For 10 films with (11-20) faces, we calculated the electron affinity and ionisation energy with SCAN, using GPAW. The results are collected in the following table. The crystal structures had been relaxed with r2SCAN before these calculations.

```
crystal           crystal structure             film  electron affinity (eV)  ionisation energy (eV)
Al2GaAsP2(11-20)               P3m1            5.9 Å                   5.047                    5.71
GeC5(11-20)                    P3m1            5.5 Å                   4.994                    5.06
AlGeP(11-20)                   P3m1            9.8 Å                   4.708                    5.26
Al2GaAs3(11-20)                P3m1           10.1 Å                   4.364                    5.44
AlGaBAs3(11-20)                P3m1            9.6 Å                   4.362                    5.22
HgCdTe2(11-20)                 P3m1           11.5 Å                   4.254                    5.31
Cd2PCl(11-20)                  P3m1            6.4 Å                   4.161                    5.58
Al3AsPN(11-20)                 P3m1            7.3 Å                   3.820                    5.51
CdHgTeS(11-20)                 P3m1            4.4 Å                   3.756                    5.78
Si5Sn(11-20)                   P3m1  7.9 Å, H-capped                   3.452                    4.87
```

The electron affinity is largest for Al2GaAsP2(11-20) (5.047 eV) and smallest for Si5Sn(11-20) (3.452 eV). In this table, the ionisation energy and the electron affinity show no clear relation.